This table collects calculated formation energy and density for 16 crystals that contain antimony. The method throughout is PET-OMat-S+D3(BJ), and the program is UPET. The mean atomic mass needs no calculation of this kind, since it is fixed by the formula of each crystal.

| crystal | structure | formation energy (eV/atom) | mean atomic mass (u) | density (g/cm³) |
|---|---|---|---|---|
| Al6GaSb7 | I-4m2 | −0.061 | 77.4 | 4.420 |
| Al3Ga2SbAs4 | R3m | −0.268 | 64.2 | 4.429 |
| AlIn3Sb3P | R3m | −0.063 | 96.0 | 5.157 |
| Y3Al3InSbN8 | Pm | −1.069 | 43.5 | 5.217 |
| AlGaIn2Sb4 | P-4m2 | −0.039 | 101.7 | 5.296 |
| AlGa6InSb6As2 | Imm2 | −0.085 | 90.0 | 5.306 |
| In4SbAs2P | Amm2 | −0.112 | 95.2 | 5.384 |
| Ga3In3Sb5P | P31m | −0.077 | 99.5 | 5.476 |
| GaInSbAs | R3m | −0.137 | 95.3 | 5.521 |
| AlIn3Sb3N | R3m | 0.043 | 93.8 | 5.705 |
| Ga4BiSb3 | Cc | −0.031 | 106.6 | 5.974 |
| BiSb3Te3S3 | Cm | −0.243 | 105.3 | 6.239 |
| Sb3AsTe4Se2 | Pm | −0.116 | 110.9 | 6.395 |
| Sb2Te3 | R-3m | −0.128 | 125.3 | 6.514 |
| Bi2SbAsTe3Se3 | Pm | −0.233 | 123.4 | 7.100 |
| BiSbTe3 | R3m | −0.173 | 142.7 | 7.206 |

Of the crystals listed, AlIn3Sb3N has the highest formation energy, at 0.043 eV/atom, and Y3Al3InSbN8 has the lowest formation energy, at −1.069 eV/atom. The formation energy does not follow the density in any clear way across the crystals listed. A similar density does not guarantee a similar formation energy. For AlIn3Sb3P and Y3Al3InSbN8 the density is 5.157 g/cm³ and 5.217 g/cm³, while the formation energy is −0.063 eV/atom and −1.069 eV/atom.